# Crystals of four elements, Poisson's ratio, density and elastic constant C12

Values for Poisson's ratio, density and elastic constant C12 of 16 crystals of four elements come from PET-OMat-S calculations run in UPET. The mean atomic mass column is taken from the formula, not calculated.

```
crystal               mean atomic mass (u)  Poisson's ratio  density (g/cm³)  C12 (GPa)
HfTi3NbN5 (I4mm)                      48.5             0.28             7.73     208.80
AlCoCuRu (P4mm)                       62.6             0.33             8.37     161.86
ZrHfCrN3 (P3m1)                       60.6             0.24             9.32     133.67
NbCrW2P2 (P4mm)                       95.8             0.25            10.94     132.03
NiPd2RuGe2 (P-4m2)                    86.3             0.39             9.74     126.89
Ti4Al3CoCu8 (P4/mmm)                  52.5             0.36             6.41     120.76
V2NiPdSi2 (R3m)                       53.9             0.44             5.94     114.40
CoNi2RuSi8 (P4mm)                     41.8             0.36             5.09     105.55
Sc2Ga3InN6 (P31m)                     41.5             0.31             5.12      90.82
NaLaNi4Si2 (P-6m2)                    56.6             0.30             5.40      70.41
MgCu2SiS4 (I-42m)                     38.5             0.33             3.37      66.10
InCd2CuS4 (I-42m)                     66.4             0.34             4.63      49.05
Sc3Al3Ga2Pt (P-62m)                   61.1             0.21             5.67      47.17
ErYZnCd (F-43m)                      108.5             0.29             7.37      43.67
CdHgTeSe (P3m1)                      129.9             0.33             6.46      31.23
BaLiTiH6 (F-43m)                      22.0             0.27             2.62      23.13
```

A higher density usually goes with a higher elastic constant C12. Compare ErYZnCd and CoNi2RuSi8: the density of ErYZnCd is higher (7.37 g/cm³ against 5.09 g/cm³), while its elastic constant C12 is lower (43.67 GPa against 105.55 GPa).

Whether every crystal here can actually be made is not something these calculations tell you. Some are purely hypothetical.